**Computed maximum shift of a host atom, defect formation energy and density of states near the Fermi level for a set of nitrogen interstitials in crystals that contain nitrogen**

Below are 11 nitrogen interstitials in crystals that contain nitrogen. For each one, unnamed-code calculations at the r2SCAN level give the maximum shift of a host atom, defect formation energy and density of states near the Fermi level shown.

```
crystal     crystal structure                            defect  max. shift of a host atom (Å)  defect formation energy (eV)  DOS within 0.4 eV of the Fermi level (states/eV per atom)
Zr3CN                     R3c  N interstitial, cell of 31 atoms                            0.1                         −3.81                                                      0.480
Ta4Nb4CN3                P3m1  N interstitial, cell of 49 atoms                            0.1                         −1.58                                                      0.415
MgHf2IN3               P4/mmm  N interstitial, cell of 29 atoms                            0.5                          1.88                                                      0.122
Zr3HfCN3                 Amm2  N interstitial, cell of 33 atoms                            0.2                          2.61                                                      0.251
Al5GaAs3N3               P3m1  N interstitial, cell of 49 atoms                            0.3                          2.69                                                      0.133
HfWN2                   P-6m2  N interstitial, cell of 37 atoms                            0.2                          2.92                                                      0.100
WMo7N8                   Pmm2  N interstitial, cell of 33 atoms                            0.8                          3.04                                                      0.359
TaWN2                   P-6m2  N interstitial, cell of 37 atoms                            0.7                          3.41                                                      0.336
V6WN7                     R-3  N interstitial, cell of 29 atoms                            0.6                          4.02                                                      0.478
Ta4N5                    I4/m  N interstitial, cell of 37 atoms                            0.7                          4.61                                                      0.155
MoN                    P6_3mc  N interstitial, cell of 33 atoms                            0.4                          8.39                                                      0.379
```

The defect formation energy ranges from −3.81 eV for the N interstitial in Zr3CN up to 8.39 eV for the N interstitial in MoN. As the maximum shift of a host atom rises, the defect formation energy tends to rise too.

The N interstitial in WMo7N8 does not fit this tendency: its maximum shift of a host atom is larger than that of the N interstitial in MoN (0.8 Å against 0.4 Å), yet its defect formation energy is lower, 3.04 eV against 8.39 eV. The mean defect formation energy is −0.93 eV for the 3 crystals that contain carbon and 3.87 eV for the rest.